**Calculated basal-plane Drude plasma energy, c-axis product of resistivity and mean free path and density of crystals that contain tin**

For 16 crystals that contain tin, the table gives the basal-plane Drude plasma energy, c-axis product of resistivity and mean free path and density. These are calculated values, obtained with PBEsol in VASP.

| crystal | basal-plane Drude plasma energy (eV) | c-axis product of resistivity and mean free path (×10⁻¹⁶ Ω m²) | density (g/cm³) |
|---|---|---|---|
| InCuSn (R-3m) | 7.361 | 10.28 | 7.815 |
| Au2Sn (I4/mcm) | 5.494 | 8.62 | 13.621 |
| Si3Sn (I4/mmm) | 14.291 | 4.95 | 4.782 |
| CoAuSn4 (P4/mmm) | 4.970 | 12.98 | 9.271 |
| NiCuSn2 (P-3m1) | 7.620 | 12.16 | 8.549 |
| RhSn (NiAs type) | 6.904 | 22.53 | 9.800 |
| CuAuSnBi (P3m1) | 7.909 | 12.12 | 11.238 |
| MgAuSn (P6_3mc) | 6.292 | 15.72 | 8.592 |
| Sn2O (CdI2 type) | 8.400 | 11.63 | 7.451 |
| Cu5Sn (P-6m2) | 7.912 | 9.41 | 8.690 |
| CoCuAuSn (P3m1) | 4.147 | 15.77 | 10.961 |
| AgSn (P-3m1) | 9.309 | 8.20 | 8.782 |
| AgSn3 (I4/mmm) | 7.963 | 9.39 | 8.062 |
| Cu2SnSb (P-6m2) | 7.578 | 11.55 | 8.182 |
| LaGe2Sn2 (P-3m1) | 5.272 | 17.50 | 6.690 |
| BaPtSn (P-6m2) | 4.656 | 13.04 | 8.712 |

The c-axis product of resistivity and mean free path and the basal-plane Drude plasma energy tend to move in opposite directions, so a larger c-axis product of resistivity and mean free path usually comes with a lower basal-plane Drude plasma energy. The trend does not hold for CuAuSnBi and Au2Sn. With 12.12 ×10⁻¹⁶ Ω m² against 8.62 ×10⁻¹⁶ Ω m², CuAuSnBi has the larger c-axis product of resistivity and mean free path, and still its basal-plane Drude plasma energy, at 7.909 eV, is higher than that of Au2Sn, at 5.494 eV. RhSn and CoAuSn4 also go against the tendency. The c-axis product of resistivity and mean free path of RhSn is larger (22.53 ×10⁻¹⁶ Ω m² against 12.98 ×10⁻¹⁶ Ω m²), but its basal-plane Drude plasma energy (6.904 eV) is higher than that of CoAuSn4 (4.970 eV). The c-axis product of resistivity and mean free path spans from 4.95 ×10⁻¹⁶ Ω m² for Si3Sn to 22.53 ×10⁻¹⁶ Ω m² for RhSn.